8 single layers were calculated with PBE in GPAW. The table gives their ionisation energy and band gap. Geometry relaxation was done separately, with PBE+D3(BJ).

| crystal | ionisation energy (eV) | band gap (eV) |
|---|---|---|
| WS2 | 5.692 | 1.9 |
| PtSe2 | 5.649 | 1.3 |
| Sc2CdSe4 | 5.422 | 1.3 |
| PtSnSe4 | 5.392 | 0.9 |
| HfPt3Se8 | 5.127 | 0.6 |
| Sb2Se3 | 4.965 | 0.9 |
| CrSiTe3 | 4.852 | 0.4 |
| AlCuI4 | 4.231 | 0.4 |

A larger band gap tends to go with a higher ionisation energy in this set. Counterexample: Sb2Se3, band gap 0.9 eV, ionisation energy 4.965 eV, against HfPt3Se8, band gap 0.6 eV, ionisation energy 5.127 eV. The band gap is larger for Sb2Se3, the ionisation energy lower.